### Results for formation energy and lattice parameter c of crystals of space group I-42d that contain nitrogen

The table lists the formation energy and lattice parameter c of 6 crystals of space group I-42d that contain nitrogen, as calculated with LDA in GPAW.

```
crystal	formation energy (eV/atom)	c (Å)
YGaN2	-1.1496	6.8988
CuPN2	-0.4496	7.7508
GaAlN2	-1.1923	8.8674
InAlN2	-0.9130	9.1343
GaInN2	-0.4243	9.3484
CuBiN2	0.6301	10.0024
```

The largest lattice parameter c in the table is found for CuBiN2 (10.0024 Å), the smallest for YGaN2 (6.8988 Å). Crystals with a larger lattice parameter c tend to have a higher formation energy as well. One exception is given by GaAlN2, whose lattice parameter c (8.8674 Å) is larger than that of YGaN2 (6.8988 Å) while its formation energy (-1.1923 eV/atom) is lower than that of YGaN2 (-1.1496 eV/atom).